Formation energy and density of states near the Fermi level of crystals of space group F-43m that contain palladium

For 8 crystals of space group F-43m that contain palladium I computed the formation energy and density of states near the Fermi level with PBEsol. The calculations were carried out in GPAW, and the table summarizes the results. Unlike the other columns, the mean atomic mass is not a result of the calculations but is fixed by the formula.

<table>
<tr><th>crystal</th><th>formation energy (eV/atom)</th><th>mean atomic mass (u)</th><th>DOS within 0.2 eV of the Fermi level (states/eV per atom)</th></tr>
<tr><td>TiAlAgPd</td><td>−0.34</td><td>72.3</td><td>0.5</td></tr>
<tr><td>Cu2PdSn</td><td>−0.20</td><td>88.1</td><td>0.3</td></tr>
<tr><td>ZrPd5</td><td>−0.42</td><td>103.9</td><td>0.7</td></tr>
<tr><td>CuAgPdSn</td><td>−0.17</td><td>99.1</td><td>0.3</td></tr>
<tr><td>TiGaAgPd</td><td>−0.35</td><td>83.0</td><td>0.6</td></tr>
<tr><td>InAgAuPd</td><td>−0.25</td><td>131.5</td><td>0.3</td></tr>
<tr><td>LiInAgPd</td><td>−0.40</td><td>84.0</td><td>0.3</td></tr>
<tr><td>ZrNi4Pd</td><td>−0.47</td><td>72.1</td><td>1.0</td></tr>
</table>

I find a mean density of states near the Fermi level of 0.4 states/eV per atom for the 5 crystals that contain silver, and of 0.7 states/eV per atom for the rest. As a rule, though not without exception, a crystal with a higher formation energy has a lower density of states near the Fermi level here. This does not hold for TiAlAgPd and LiInAgPd. Although TiAlAgPd has the higher formation energy (−0.34 eV/atom against −0.40 eV/atom), its density of states near the Fermi level (0.5 states/eV per atom) is higher than that of LiInAgPd (0.3 states/eV per atom).